**Calculated mean nearest-neighbour distance and work function for films that contain silver**

We look at 15 films that contain silver in this table. The mean nearest-neighbour distance and work function were calculated with PBEsol, using the unnamed plane-wave code.

| crystal | crystal structure | film | mean nearest-neighbour distance (Å) | work function (eV) |
|---|---|---|---|---|
| Hf10Ag2Pd3(100) | – | 8 Å, Ag at the surface | 2.83 | 3.6 |
| Cu2AgSn(001) | Cmcm | 11.0 Å | 2.67 | 4.5 |
| AgAu4(10-11) | R-3m | 7.4 Å | 2.80 | 5.1 |
| AgMo(010) | P2_1/m | 10.2 Å | 2.54 | 4.6 |
| Al5NiCu2Ag2(010) | Cm | 8.2 Å | 2.47 | 4.7 |
| AlCuAg(100) | Imm2 | 6.0 Å | 2.53 | 4.0 |
| AlCoAg(110) | I4mm | 6.1 Å | 2.44 | 4.7 |
| Zr4AgAu(110) | P4/mmm | 6.9 Å | 2.89 | 3.8 |
| ThAgPO(100) | – | 8 Å, Th at the surface | 2.39 | 3.3 |
| Co2CuAgSi4(010) | – | 11 Å, Ag at the surface | 2.30 | 3.7 |
| Ag8Au(100) | I4/mmm | 8.6 Å | 2.80 | 4.3 |
| Al3Ag(11-20) | – | 10 Å, Ag at the surface | 2.73 | 4.2 |
| AlCoAgPt(110) | F-43m | 8.6 Å | 2.56 | 4.8 |
| AlAg8(100) | I4/mmm | 12.8 Å | 2.79 | 4.3 |
| Na11Ag4Bi5(110) | – | 13 Å, Ag at the surface | 3.06 | 3.7 |

In this table, the mean nearest-neighbour distance and the work function show no clear relation. Of all crystals here, AgAu4(10-11) has the largest work function: 5.1 eV. ThAgPO(100) has the smallest work function: 3.3 eV.